Crystals of space group Imm2 and their mean nearest-neighbour distance, estimated Vickers hardness, Poisson's ratio and Debye temperature

This table covers 16 crystals of space group Imm2. For each, it gives the mean nearest-neighbour distance, estimated Vickers hardness, Poisson's ratio and Debye temperature. We calculated them with PBEsol in the unnamed code.

| crystal | mean nearest-neighbour distance (Å) | estimated Vickers hardness (GPa) | Poisson's ratio | elastic Debye temperature (K) |
|---|---|---|---|---|
| SiGe | 2.39 | 8.5 | 0.218 | 450.35 |
| Ga5As2P3 | 2.37 | 7.4 | 0.241 | 387.57 |
| Ga5AsP4 | 2.36 | 7.7 | 0.241 | 409.50 |
| Ga5As4P | 2.41 | 6.8 | 0.241 | 349.78 |
| Ga5SbAs4 | 2.47 | 6.0 | 0.243 | 312.92 |
| Al2GaB2As5 | 2.28 | 8.4 | 0.245 | 431.60 |
| Ga3SbAsP | 2.46 | 6.1 | 0.248 | 322.89 |
| AlGa2AsP2 | 2.37 | 7.2 | 0.253 | 412.74 |
| AlGa2Sb2As | 2.52 | 5.1 | 0.256 | 286.61 |
| SiSn | 2.54 | 5.2 | 0.258 | 305.38 |
| Ga2InSb3 | 2.67 | 4.0 | 0.268 | 229.91 |
| Al5As2P3 | 2.38 | 6.5 | 0.273 | 458.24 |
| Ga2In3P5 | 2.42 | 5.9 | 0.274 | 338.40 |
| In5Sb2P3 | 2.59 | 4.0 | 0.291 | 243.38 |
| In5Sb2As3 | 2.67 | 3.6 | 0.293 | 217.86 |
| In5SbAs4 | 2.65 | 3.8 | 0.293 | 227.47 |

Crystals with a larger mean nearest-neighbour distance mostly have a lower estimated Vickers hardness. SiGe and Ga5As2P3 go against this trend. SiGe has the larger mean nearest-neighbour distance of the two, 2.39 Å against 2.37 Å. Yet its estimated Vickers hardness is higher: 8.5 GPa against 7.4 GPa.